## Point defects in crystals that contain oxygen: change in volume per atom, distance to the site's neighbours and density of states near the Fermi level

Here we compare 10 point defects in crystals that contain oxygen. We calculate their change in volume per atom, distance to the site's neighbours and density of states near the Fermi level with HISS, using the unnamed plane-wave code.

| crystal | crystal structure | defect | change in volume (%) | mean distance to neighbours (Å) | DOS within 0.4 eV of the Fermi level (states/eV per atom) |
|---|---|---|---|---|---|
| Sc6In2O | Fm-3m | Cd-doped, cell of 36 atoms | -0.1 | 3.183 | 0.838 |
| Sr2RuO4 | I4/mmm | 25% Cl | 32.6 | 2.484 | 0.097 |
| Ba2Nb5O9 | P4/mmm | Sb-doped, cell of 32 atoms | 3.9 | 2.282 | 0.144 |
| Ti2O3 | R-3c | 16.7% F | 1.4 | 2.267 | 0.205 |
| CdO | rock salt | Cu-doped, cell of 32 atoms | -1.2 | 2.216 | 0.000 |
| SrCu2O3 | Cmmm | 8.33% F | 1.6 | 2.124 | 0.223 |
| NbO | Pm-3m | 16.7% W | -1.2 | 2.053 | 0.290 |
| RuO2 | P4_2/mnm | C-doped, cell of 24 atoms | 1.2 | 1.920 | 0.053 |
| Sr2Cu3O5 | Cmmm | N-doped, cell of 40 atoms | -1.6 | 1.865 | 0.125 |
| IrO2 | rutile | 12.5% Se | -0.6 | 1.823 | 0.187 |

In this table, the distance to the site's neighbours and the density of states near the Fermi level show no clear relation. Cd-doped Sc6In2O has the highest density of states near the Fermi level in the table, 0.838 states/eV per atom, and Cu-doped CdO has the lowest density of states near the Fermi level, 0.000 states/eV per atom.